### Summary: density of states near the Fermi level and defect formation energy of point defects in crystals that contain molybdenum

For 10 point defects in crystals that contain molybdenum I computed the density of states near the Fermi level and defect formation energy with rVV10 in VASP 6.6.1. The table gives the results.

| crystal | crystal structure | defect | DOS within 0.4 eV of the Fermi level (states/eV per atom) | defect formation energy (eV) |
|---|---|---|---|---|
| NbMoTe4 | P-6m2 | Te interstitial, cell of 25 atoms | 0.355 | 2.85 |
| NbMoS4 | P-6m2 | Mo vacancy, cell of 23 atoms | 0.555 | 5.54 |
| TiWMo2Te8 | Imm2 | Te vacancy (site 3 of 4), cell of 23 atoms | 0.582 | 2.80 |
| PtMo3Se8 | Pmm2 | Mo vacancy (site 2 of 3), cell of 23 atoms | 0.320 | 1.97 |
| Mo4Te5Se3 | Pm | Mo-on-Te antisite (site 4 of 5), cell of 24 atoms | 0.453 | 3.14 |
| VMoTe3S | P3m1 | S-on-Mo antisite, cell of 24 atoms | 0.585 | 3.84 |
| NbVMo2S8 | P-6m2 | Nb-on-Mo antisite, cell of 36 atoms | 0.413 | -0.54 |
| WMoTe4 | P2_1/m | O interstitial, cell of 25 atoms | 0.415 | -0.79 |
| TiMoSe2S2 | P3m1 | Se-on-S antisite (next to 3 Mo), cell of 24 atoms | 0.305 | 0.47 |
| ReMo3TeS7 | P3m1 | F interstitial, cell of 37 atoms | 0.150 | -2.31 |

At the top of the range in density of states near the Fermi level is the S-on-Mo antisite in VMoTe3S with 0.585 states/eV per atom, at the bottom the F interstitial in ReMo3TeS7 with 0.150 states/eV per atom. As a tendency, I see a higher defect formation energy in the crystals whose density of states near the Fermi level is higher. Compared with the Mo vacancy in PtMo3Se8, the O interstitial in WMoTe4 has a higher density of states near the Fermi level (0.415 states/eV per atom against 0.320 states/eV per atom) and still a defect formation energy that is lower (-0.79 eV against 1.97 eV). I also see the tendency broken for the Te vacancy in TiWMo2Te8 against the Mo-on-Te antisite in Mo4Te5Se3. With 0.582 states/eV per atom, the Te vacancy in TiWMo2Te8 has a higher density of states near the Fermi level than the Mo-on-Te antisite in Mo4Te5Se3 (0.453 states/eV per atom), while its defect formation energy (2.80 eV) is lower than that of the Mo-on-Te antisite in Mo4Te5Se3 (3.14 eV).

Each defect is neutral, and its energy assumes that atoms are exchanged with the pure elements.